### Calculated elastic constant C11, mean nearest-neighbour distance and Young's modulus for a set of crystals of space group R3m that contain selenium

For each of 9 crystals of space group R3m that contain selenium, we calculated the elastic constant C11, mean nearest-neighbour distance and Young's modulus with SevenNet-0+D3(BJ), using SevenNet.

\begin{tabular}{lrrr}
\hline
crystal & C11 (GPa) & mean nearest-neighbour distance (Å) & Young's modulus (GPa) \\
\hline
Zn2Cd2SeS3 & 89.8 & 2.425 & 47.60 \\
AlHgAsSe & 79.5 & 2.462 & 49.58 \\
Al2SeS & 69.3 & 2.372 & 32.70 \\
BiSb3Te3Se3 & 65.9 & 2.950 & 32.72 \\
Sc2Sb2Te5Se & 64.4 & 2.896 & 36.28 \\
Bi2Se3 & 63.8 & 2.902 & 38.28 \\
SbAsTeSe2 & 60.0 & 2.779 & 32.03 \\
ScSb3Te3Se3 & 59.8 & 2.876 & 30.91 \\
Sb2As2Te5Se & 59.8 & 2.912 & 27.02 \\
\hline
\end{tabular}

On the whole, the higher the elastic constant C11, the higher the Young's modulus. The trend has exceptions. Al2SeS has a higher elastic constant C11 than Bi2Se3 (69.3 GPa against 63.8 GPa), yet its Young's modulus, 32.70 GPa, is lower than that of Bi2Se3, 38.28 GPa. Mean Young's modulus: 31.79 GPa for the 5 crystals that contain tellurium, 42.04 GPa for all others.